The table below lists the c-axis product of resistivity and mean free path, density of states near the Fermi level and basal-plane Drude plasma energy of 6 crystals of space group R-3m, calculated with PBEsol in VASP.

<table>
<tr><th>crystal</th><th>c-axis product of resistivity and mean free path (×10⁻¹⁶ Ω m²)</th><th>DOS within 0.2 eV of the Fermi level (states/eV per atom)</th><th>basal-plane Drude plasma energy (eV)</th></tr>
<tr><td>TiVC2</td><td>10.030</td><td>0.40</td><td>4.7</td></tr>
<tr><td>Al3Co2</td><td>6.800</td><td>0.69</td><td>5.1</td></tr>
<tr><td>CoNi2Cu</td><td>8.421</td><td>1.08</td><td>6.7</td></tr>
<tr><td>Nb2W3</td><td>8.084</td><td>0.47</td><td>7.0</td></tr>
<tr><td>AgPt</td><td>13.824</td><td>0.40</td><td>7.7</td></tr>
<tr><td>InTl</td><td>8.454</td><td>0.46</td><td>9.1</td></tr>
</table>

In this set, a higher density of states near the Fermi level generally comes with a smaller c-axis product of resistivity and mean free path, although the relation is not strict. The rule does not hold for every pair. Although CoNi2Cu has the higher density of states near the Fermi level (1.08 states/eV per atom, compared with 0.69 states/eV per atom for Al3Co2), its c-axis product of resistivity and mean free path of 8.421 ×10⁻¹⁶ Ω m² is larger than the 6.800 ×10⁻¹⁶ Ω m² of Al3Co2.